### Computed Young's modulus and bulk modulus for crystals of space group Pm that contain arsenic

Runs in VASP with PBEsol gave the Young's modulus and bulk modulus of the 13 crystals of space group Pm that contain arsenic listed in the table.

```
crystal        Young's modulus (GPa)  bulk modulus (GPa)
Al2In2Sb3As                     61.2                49.5
Al2GaInSb3As                    68.6                52.5
Al2GaInSb2As2                   76.0                56.8
In4AsP3                         78.5                63.6
Al2In2SbAsP2                    81.4                63.5
AlIn3As2P2                      82.8                65.1
Al4Ga2Sb3As2P                   87.8                62.9
Al4Sb2AsP                       88.0                64.3
AlGa2InAsP3                    106.9                76.0
Al4AsP3                        108.9                83.1
Al3GaAs2P2                     110.7                78.4
Ga4AsP3                        124.3                81.0
Al3BAs2P2                      129.2                88.8
```

Crystals with a higher bulk modulus mostly had a higher Young's modulus as well. One case ran the other way: In4AsP3, with the higher bulk modulus (63.6 GPa against 62.9 GPa for Al4Ga2Sb3As2P), had a Young's modulus of 78.5 GPa, lower than the 87.8 GPa of Al4Ga2Sb3As2P. With one element replaced by the next one down its group, the bulk modulus went down each time (Al4AsP3 83.1 GPa, Ga4AsP3 81.0 GPa, In4AsP3 63.6 GPa).